We calculated maximum atomic spin moment and density of states near the Fermi level for 9 point defects in crystals that contain tungsten with r2SCAN, running the unnamed code. The values follow.

| crystal | crystal structure | defect | max. spin moment of an atom (μB) | DOS within 0.4 eV of the Fermi level (states/eV per atom) |
|---|---|---|---|---|
| NaTiWO4 | – | Na vacancy, sheet, cell of 27 atoms | 0.3 | 0.284 |
| Co3W | P6_3/mmc | Pd-doped, cell of 24 atoms | 1.0 | 0.601 |
| Rh2WO6 | P4_2/mnm | Cr-doped, cell of 36 atoms | 2.0 | 0.251 |
| WSiC2 | P6_3mc | Cr-doped, cell of 32 atoms | 2.2 | 0.350 |
| TiAl6W | P4/mmm | Fe-doped, cell of 32 atoms | 2.3 | 0.228 |
| NbCrWN3 | P3m1 | 25% Sb | 2.3 | 0.339 |
| V3Al2WC2 | P3m1 | Mn-doped, cell of 32 atoms | 2.8 | 0.532 |
| ThWB4 | Cmmm | Mn-doped, cell of 24 atoms | 3.1 | 0.261 |
| Ni3W4 | Fmm2 | 6.25% Mn | 3.2 | 0.769 |

Density of states near the Fermi level and maximum atomic spin moment show no clear relation in this table. Ni3W4 with 6.25% Mn has the largest maximum atomic spin moment in the table, 3.2 μB. The smallest belongs to the Na vacancy in NaTiWO4, with 0.3 μB.